**The band gaps of crystals that contain oxygen**

Calculations with HSE06 in the unnamed code supplied the band gaps for the 15 crystals that contain oxygen listed here. No calculation was needed for the mean atomic mass, which is fixed by the composition of each crystal.

```
crystal,band gap (eV),mean atomic mass (u)
SrTa2O6 (P-31m),6.1,60.6
MgZrO3 (Imma),4.8,32.7
Ba2ZnWO6 (Fm-3m),4.6,62.0
YSc3O6 (Pmn2_1),4.3,32.0
TeO2 (P4_12_12),4.2,53.2
Zn4S3O (P6_3mc),2.7,46.7
AlGaAu2O4 (R-3m),1.4,69.3
WMo3O12 (P4),1.3,41.5
Ca3GeO (Pm-3m),0.5,41.8
Mn3CuO4 (Fmmm),0.0,36.5
CaRh2O6 (P-31m),0.0,38.0
CoNiO2 (R-3m),0.0,37.4
CuO (P4_2/mmc),0.0,39.8
ZrTi5O6 (P-62m),0.0,35.5
PdIrO2 (R-3m),0.0,82.7
```

Within this set, band gap and mean atomic mass vary without an evident link.